### Computed ionisation energy, electron affinity and band gap for films that contain oxygen

We calculated the ionisation energy, electron affinity and band gap of 13 films that contain oxygen with LDA, using SIESTA 5.4.2, and the results are given below. Structural relaxation had been done separately, with PBE.

| crystal | crystal structure | film | ionisation energy (eV) | electron affinity (eV) | band gap (eV) |
|---|---|---|---|---|---|
| ZrO2(010) | Pca2_1 | 10.2 Å | 7.140 | 4.044 | 3.096 |
| ScInO3(11-20) | R3c | 8.2 Å | 6.807 | 4.926 | 1.881 |
| Y2O3(0001) | R-3c | 7.6 Å | 4.194 | 1.090 | 3.104 |
| Al4SiO8(001) | C2/m | 7.4 Å | 6.895 | 4.664 | 2.231 |
| FeSiO3(001) | C2/c | 5.0 Å | 5.504 | 5.204 | 0.300 |
| MgO(11-20) | P6_3/mmc | 7.0 Å | 5.508 | 2.406 | 3.102 |
| AlGaO3(10-11) | R-3 | 16.3 Å | 7.301 | 4.911 | 2.390 |
| ZrSiO4(001) | I4_1/a | 8.0 Å | 7.657 | 3.742 | 3.915 |
| CdSiO3(100) | C2/m | 6.7 Å | 7.412 | 5.216 | 2.195 |
| LiTaO3(11-20) | R3c | 7.8 Å | 7.180 | 4.281 | 2.899 |
| Al2O3(0001) | R-3c | 6.6 Å | 7.296 | 2.303 | 4.994 |
| HfO2(001) | P2_1/c | 10.5 Å | 7.403 | 3.315 | 4.088 |
| ZnBeO2(110) | I-42d | 6.1 Å | 6.667 | 3.946 | 2.721 |

A larger band gap tended to go with a smaller electron affinity. One exception was ZrSiO4(001): its band gap was larger than that of MgO(11-20) (3.915 eV against 3.102 eV), yet its electron affinity was larger (3.742 eV against 2.406 eV). A further exception appeared when HfO2(001) was compared with Y2O3(0001). Despite the larger band gap of HfO2(001) (4.088 eV, against 3.104 eV for Y2O3(0001)), the electron affinity of HfO2(001) came out larger: 3.315 eV for HfO2(001) and 1.090 eV for Y2O3(0001). ZrO2(010) (3.096 eV) and Y2O3(0001) (3.104 eV) were close in band gap but far apart in electron affinity, at 4.044 eV and 1.090 eV. The band gap ranged from 0.300 eV for FeSiO3(001) to 4.994 eV for Al2O3(0001).